Minimum optical phonon frequency, volume per atom, maximum zone-centre phonon frequency without LO shift and density of states near the Fermi level of crystals that contain tantalum

The table lists the minimum optical phonon frequency, volume per atom, maximum zone-centre phonon frequency without LO shift and density of states near the Fermi level of 11 crystals that contain tantalum, all calculated with PBE in VASP.

```json
[
  {"crystal": "TaSi2 (Fddd)", "min. optical phonon at Γ (cm⁻¹)": 140, "volume per atom (Å³)": 14.786, "max. phonon at Γ, no LO shift (cm⁻¹)": 416, "DOS within 0.2 eV of the Fermi level (states/eV per atom)": 0.284},
  {"crystal": "TaV (Cmmm)", "min. optical phonon at Γ (cm⁻¹)": 124, "volume per atom (Å³)": 16.072, "max. phonon at Γ, no LO shift (cm⁻¹)": 216, "DOS within 0.2 eV of the Fermi level (states/eV per atom)": 1.719},
  {"crystal": "Ta6CN2 (P312)", "min. optical phonon at Γ (cm⁻¹)": 119, "volume per atom (Å³)": 13.613, "max. phonon at Γ, no LO shift (cm⁻¹)": 676, "DOS within 0.2 eV of the Fermi level (states/eV per atom)": 0.305},
  {"crystal": "TaVN (P4/nmm)", "min. optical phonon at Γ (cm⁻¹)": 106, "volume per atom (Å³)": 11.721, "max. phonon at Γ, no LO shift (cm⁻¹)": 536, "DOS within 0.2 eV of the Fermi level (states/eV per atom)": 0.490},
  {"crystal": "TaNb2 (Fmmm)", "min. optical phonon at Γ (cm⁻¹)": 94, "volume per atom (Å³)": 18.171, "max. phonon at Γ, no LO shift (cm⁻¹)": 157, "DOS within 0.2 eV of the Fermi level (states/eV per atom)": 1.458},
  {"crystal": "TaAl2Pt (I4/mmm)", "min. optical phonon at Γ (cm⁻¹)": 93, "volume per atom (Å³)": 15.932, "max. phonon at Γ, no LO shift (cm⁻¹)": 302, "DOS within 0.2 eV of the Fermi level (states/eV per atom)": 0.589},
  {"crystal": "Ta2AlCu (Pmmm)", "min. optical phonon at Γ (cm⁻¹)": 75, "volume per atom (Å³)": 15.991, "max. phonon at Γ, no LO shift (cm⁻¹)": 341, "DOS within 0.2 eV of the Fermi level (states/eV per atom)": 0.522},
  {"crystal": "TaPbO3 (cubic perovskite)", "min. optical phonon at Γ (cm⁻¹)": 53, "volume per atom (Å³)": 13.641, "max. phonon at Γ, no LO shift (cm⁻¹)": 523, "DOS within 0.2 eV of the Fermi level (states/eV per atom)": 0.437},
  {"crystal": "TaGa (Cmmm)", "min. optical phonon at Γ (cm⁻¹)": 40, "volume per atom (Å³)": 16.760, "max. phonon at Γ, no LO shift (cm⁻¹)": 227, "DOS within 0.2 eV of the Fermi level (states/eV per atom)": 0.405},
  {"crystal": "Ta2Ag (I4/mcm)", "min. optical phonon at Γ (cm⁻¹)": -36, "volume per atom (Å³)": 18.278, "max. phonon at Γ, no LO shift (cm⁻¹)": 315, "DOS within 0.2 eV of the Fermi level (states/eV per atom)": 0.801},
  {"crystal": "TaSi (Cmmm)", "min. optical phonon at Γ (cm⁻¹)": -98, "volume per atom (Å³)": 15.830, "max. phonon at Γ, no LO shift (cm⁻¹)": 385, "DOS within 0.2 eV of the Fermi level (states/eV per atom)": 0.412}
]
```

The density of states near the Fermi level and the maximum zone-centre phonon frequency without LO shift largely run against each other: a higher density of states near the Fermi level usually comes with a lower maximum zone-centre phonon frequency without LO shift. TaVN and TaGa provide a counterexample. The density of states near the Fermi level of TaVN is higher (0.490 states/eV per atom against 0.405 states/eV per atom), but the maximum zone-centre phonon frequency without LO shift of TaVN is higher (536 cm⁻¹ against 227 cm⁻¹). Among these crystals, TaSi2 has the lowest density of states near the Fermi level, 0.284 states/eV per atom, and TaV the highest, 1.719 states/eV per atom. Negative values in the phonon table are how imaginary frequencies are written, so any structure whose row contains one is not stable in this form.